The table lists the refractive index, maximum zone-centre phonon frequency without LO shift and band gap of 16 crystals that contain gallium, all calculated with r2SCAN in the unnamed code.

| crystal | long-wavelength refractive index | max. phonon at Γ, no LO shift (cm⁻¹) | band gap (eV) |
|---|---|---|---|
| GaInP2 (Pmn2_1) | 3.10 | 368.69 | 1.46 |
| GaAl3N4 (Pm) | 2.11 | 748.63 | 4.15 |
| AgGaS2 (R-3m) | 2.71 | 402.17 | 1.24 |
| GaPSe2S2 (C2) | 2.40 | 531.45 | 2.17 |
| Y2Sc3GaN6 (R3) | 2.52 | 654.97 | 1.53 |
| GaI3O9 (P6_3) | 1.96 | 832.97 | 3.96 |
| AgGaS2 (I-42d) | 2.50 | 358.97 | 1.57 |
| ScAl2GaN4 (Pm) | 2.26 | 733.44 | 3.72 |
| GaAlN2 (C2/m) | 2.42 | 750.89 | 2.42 |
| ScGaO3 (Cm) | 2.03 | 757.35 | 3.48 |
| Sc3GaO6 (R-3) | 2.04 | 662.46 | 4.84 |
| LiGaSiSe4 (I-4) | 2.33 | 428.45 | 3.12 |
| AlGa5N6 (P3m1) | 2.28 | 796.11 | 2.61 |
| GaHO2 (Pmn2_1) | 1.91 | 2807.19 | 4.09 |
| YGaO3 (R-3c) | 2.06 | 729.72 | 4.94 |
| LaGaO3 (R-3c) | 2.16 | 718.85 | 4.44 |

The refractive index ranges from 1.91 for GaHO2 to 3.10 for GaInP2. On the whole, the band gap is smaller where the refractive index is higher.

The tendency fails for YGaO3 relative to GaHO2: the refractive index is higher for YGaO3 (2.06, as against 1.91), whereas the band gap is larger (4.94 eV, as against 4.09 eV). Dividing the table by whether the crystals contain oxygen gives a mean refractive index of 2.03 for the 6 that do and 2.46 for those that do not.